# Calculated band gaps for crystals that contain phosphorus

For 11 crystals that contain phosphorus, I calculated band gaps with PBEsol+D3(BJ) in VASP 6.6.1, and the table collects them. All calculations start from structures already relaxed with r2SCAN. The column for mean atomic mass doesn't depend on the calculations at all, only on the formula.

\begin{tabular}{lrr}
\hline
crystal & band gap (eV) & mean atomic mass (u) \\
\hline
GaAlP2 (Cm) & 1.549 & 39.66 \\
GaIn5BiP5 (Pmm2) & 0.000 & 83.97 \\
Zn2SiGeP4 (I-4) & 1.093 & 44.42 \\
CuPSe (Pnma) & 0.000 & 57.83 \\
GaIn5SbP5 (Pmm2) & 0.000 & 76.70 \\
SiBPN4 (R3) & 4.127 & 17.99 \\
Ga2InSb2P (P3m1) & 0.000 & 88.13 \\
BaSrHgP2 (Cmc2\_1) & 0.358 & 97.50 \\
BaSrCdP2 (Cmc2\_1) & 0.808 & 79.86 \\
BaSrZnP2 (Cmc2\_1) & 0.582 & 70.46 \\
GaIn5AsP5 (Pmm2) & 0.368 & 72.80 \\
\hline
\end{tabular}

For the 4 entries that contain indium, the mean band gap comes to 0.092 eV. The remaining crystals average 1.217 eV. Mostly, the crystals with a higher mean atomic mass show a smaller band gap. Compare BaSrCdP2 with CuPSe: BaSrCdP2 has the higher mean atomic mass, 79.86 u against 57.83 u, while its band gap of 0.808 eV is larger than the 0.000 eV of CuPSe.